Crystals of three elements: density and volume per atom

The density and volume per atom given here for 7 crystals of three elements came from PET-OMAD-S calculations run in UPET.

```
crystal   structure  density (g/cm³)  volume per atom (Å³)
Na6SiTe        Pmmm             1.64                37.221
HfTi2B6        R-3m             7.03                 8.896
Ti2BrN        P-6m2             5.95                13.228
ZrTiH4       P4/mmm             4.95                 7.998
Ag2AuSb2       Aea2             9.96                21.871
ZrPtSi       P4_222             9.19                18.942
Pb4Se3S        Pmm2             8.20                27.785
```

Across these crystals, the density and the volume per atom varied without any clear relation to each other. Density was obtained as the mean atomic mass divided by the volume per atom. With the mass in u and the volume in Å³, the quotient was multiplied by 1.6605 to give g/cm³. The volume per atom ranged from 7.998 Å³ for ZrTiH4 to 37.221 Å³ for Na6SiTe.